For 8 crystals of space group P6_3/mmc, band gap and refractive index were calculated with PBE in VASP. The table sums up what came out.

```json
[
  {"crystal": "NaCl", "band gap (eV)": 4.75, "long-wavelength refractive index": 1.476},
  {"crystal": "CsCaBr3", "band gap (eV)": 4.20, "long-wavelength refractive index": 1.676},
  {"crystal": "LaAgO2", "band gap (eV)": 2.88, "long-wavelength refractive index": 2.173},
  {"crystal": "Hf2SN2", "band gap (eV)": 0.90, "long-wavelength refractive index": 2.939},
  {"crystal": "ScTlS2", "band gap (eV)": 0.95, "long-wavelength refractive index": 2.942},
  {"crystal": "LiGaC", "band gap (eV)": 1.09, "long-wavelength refractive index": 3.352},
  {"crystal": "WN2", "band gap (eV)": 1.23, "long-wavelength refractive index": 3.759},
  {"crystal": "LiBeBi", "band gap (eV)": 0.80, "long-wavelength refractive index": 4.196}
]
```

In most cases a larger band gap goes along with a lower refractive index. The trend breaks for WN2 and Hf2SN2. With 1.23 eV against 0.90 eV, the band gap of WN2 is larger, while its refractive index of 3.759 is higher than the 2.939 of Hf2SN2.